Point defects in crystals that contain cadmium: change in volume per atom and maximum gap near the Fermi level

Calculated values of change in volume per atom and maximum gap near the Fermi level follow for 13 point defects in crystals that contain cadmium. Method: r2SCAN. Program: VASP.

```
crystal,crystal structure,defect,change in volume (%),max. gap near the Fermi level (eV)
Cd6Se5S,R3,"Au-doped, cell of 24 atoms",-0.93,0.599
Cd5Te2SeS2,R3m,"Br-doped, cell of 30 atoms",0.59,0.209
Cd2AgCCl,P4mm,"Hg-doped, cell of 30 atoms",1.11,1.015
CdP2,Pna2_1,12.5% Au,-1.70,1.486
CdS,zinc blende,12.5% I,6.99,1.347
Cd2HgS3,P3m1,12.5% In,1.38,0.581
Mg2Cd3Te5,R3m,"Li-doped, cell of 30 atoms",-0.79,1.655
MgZn2CdS4,P3m1,6.25% P,-0.05,1.689
MgZnCd2S4,Pm,6.25% Cl,1.71,2.131
Cd2SeS,R3m,"As-doped, +0.5% biaxial strain in the (0001) plane, cell of 28 atoms",0.48,1.095
Cd4Se3S,P3m1,"Te-doped, cell of 32 atoms",1.29,0.995
ZnCdTe2,R3m,25% I,7.12,0.812
Cr2CdS4,spinel,"Sb-doped, cell of 28 atoms",2.17,0.439
```

The change in volume per atom ranges from -1.70 % for CdP2 with 12.5% Au to 7.12 % for ZnCdTe2 with 25% I. The change in volume per atom does not follow the maximum gap near the Fermi level in any clear way in this set.